Cadmium-doped crystals that contain arsenic: change in volume per atom and distance to the site's neighbours

Calculated values of change in volume per atom and distance to the site's neighbours are given for 11 cadmium-doped crystals that contain arsenic. All calculations were carried out in VASP 6.6.1 at the PBE level.

```
crystal      crystal structure                      defect  change in volume (%)  mean distance to neighbours (Å)
Al2In3Sb4As                 Cm  Cd-doped, cell of 30 atoms                  -0.9                           2.7897
InAs               zinc blende  Cd-doped, cell of 32 atoms                  -0.2                           2.6660
GaIn2As2P                 Imm2  Cd-doped, cell of 30 atoms                  -0.7                           2.6322
GaIn5As4P2                  Pm  Cd-doped, cell of 24 atoms                  -0.5                           2.6288
AlAs               zinc blende  Cd-doped, cell of 54 atoms                   0.8                           2.6227
Al2AsP                      Cm  Cd-doped, cell of 36 atoms                   1.1                           2.6048
Al7As6P                   Imm2  Cd-doped, cell of 28 atoms                   1.5                           2.6000
ZnSnAsP                   Pmm2  Cd-doped, cell of 32 atoms                   1.5                           2.5990
In4AsP3                    R3m  Cd-doped, cell of 32 atoms                  -0.2                           2.5825
Ga2AsP                     R3m  Cd-doped, cell of 28 atoms                   1.4                           2.5757
LiAg2AsO4                I-42m  Cd-doped, cell of 32 atoms                   0.8                           2.3181
```

A tendency is seen for the distance to the site's neighbours to be smaller where the change in volume per atom is larger. One deviation is found for Cd-doped Al7As6P and Cd-doped LiAg2AsO4. The change in volume per atom is 1.5 % for Cd-doped Al7As6P and 0.8 % for Cd-doped LiAg2AsO4, while the distance to the site's neighbours is 2.6000 Å and 2.3181 Å, so the distance to the site's neighbours of Cd-doped Al7As6P is larger despite its larger change in volume per atom. Likewise, a larger change in volume per atom is obtained for Cd-doped Al2AsP than for Cd-doped In4AsP3 (1.1 % against -0.2 %), while the distance to the site's neighbours of Cd-doped Al2AsP, at 2.6048 Å, is larger than the 2.5825 Å computed for Cd-doped In4AsP3. Of the crystals listed, 5 contain indium. Their mean change in volume per atom is -0.5 %, against 1.2 % for the remaining entries.